This entry collects minimum direct gaps for 9 crystals of space group R3m. The values come from PBEsol calculations carried out in FLEUR. The geometries come from an earlier relaxation with PBE. Unlike the other columns, the mean atomic mass is fixed by the formula and was not calculated.

\begin{tabular}{lrr}
\hline
crystal & mean atomic mass (u) & minimum direct gap (eV) \\
\hline
YSc2InN4 & 43.7 & 1.5 \\
Lu2ScInN4 & 70.7 & 1.5 \\
YSc2GaN4 & 38.1 & 1.4 \\
YSc2AlN4 & 32.7 & 1.3 \\
YSc2Al2N5 & 30.3 & 1.2 \\
GeTe & 100.1 & 0.7 \\
GaInP2 & 61.6 & 0.4 \\
GeSnTeSe & 99.5 & 0.4 \\
Mg2PBr & 39.9 & 0.3 \\
\hline
\end{tabular}

Along the series YSc2AlN4 1.3 eV, YSc2GaN4 1.4 eV, YSc2InN4 1.5 eV, in which one element is replaced by the next down its group, the minimum direct gap rises at each step. Within this set, the minimum direct gap and the mean atomic mass vary largely independently of each other. Crystals that contain scandium, of which there are 5, have a mean minimum direct gap of 1.4 eV. The rest average 0.5 eV.